We calculated the energy above the bulk, layer spacing and minimum direct gap of 8 sheets that contain selenium with HSE06+D3, using VASP 6.6.1, and list them in the following table.

| crystal | energy above the bulk (J/m²) | layer spacing (Å) | minimum direct gap (eV) |
|---|---|---|---|
| Mo2SeS3 | 0.37 | 6.3648 | 1.9 |
| BiSe2 | 0.39 | 5.0989 | 2.0 |
| Mg2Al2Se5 | 0.19 | 16.0638 | 2.2 |
| HfSe2 | 0.23 | 6.5342 | 2.2 |
| AlIn2Se3 | 0.18 | 8.5469 | 2.4 |
| AsSe2 | 0.22 | 5.3222 | 2.5 |
| Ga2Se5 | 0.20 | 6.3939 | 2.5 |
| Al2Se5 | 0.19 | 6.5392 | 2.5 |

AlIn2Se3 sits at the bottom of the energy above the bulk range with 0.18 J/m², and BiSe2 at the top with 0.39 J/m². In most cases, the higher the energy above the bulk, the smaller the layer spacing.

Mo2SeS3 runs against this trend: its energy above the bulk is higher than that of AsSe2 (0.37 J/m² against 0.22 J/m²), yet its layer spacing is larger (6.3648 Å against 5.3222 Å). Averaged over the 3 crystals that contain aluminium, the energy above the bulk is 0.19 J/m², against 0.28 J/m² for the rest.